# Band gaps of crystals that contain lead from calculation

We calculated the band gaps of 12 crystals that contain lead with PBE in ABINIT, and the table collects the results. Each crystal structure had been relaxed with PBEsol beforehand. The formula alone fixes the mean atomic mass, so this column is not a calculated result.

| crystal | band gap (eV) | mean atomic mass (u) |
|---|---|---|
| Ga2PbO4 (Ama2) | 3.52 | 58.7 |
| Al2PbS4 (Cccm) | 2.68 | 55.6 |
| PbBr2 (rutile) | 2.49 | 122.3 |
| ScTaPb2O6 (P4/mmm) | 2.10 | 73.6 |
| PbTiO3 (P4mm) | 1.76 | 60.6 |
| TaAlPb2O6 (P4/mmm) | 1.54 | 71.8 |
| Sr2ZrPbO6 (P4/mmm) | 0.81 | 57.0 |
| PbS (rock salt) | 0.30 | 119.6 |
| PbSe (rock salt) | 0.25 | 143.1 |
| GeSn2Pb (P3m1) | 0.00 | 129.3 |
| Si3Ge4Pb (P3m1) | 0.00 | 72.7 |
| CuPbH3 (cubic perovskite) | 0.00 | 54.8 |

Sorting the crystals by mean atomic mass gives no clear pattern in their band gap. Of the crystals listed, 5 contain oxygen. Their mean band gap is 1.95 eV, compared with 0.82 eV for the others.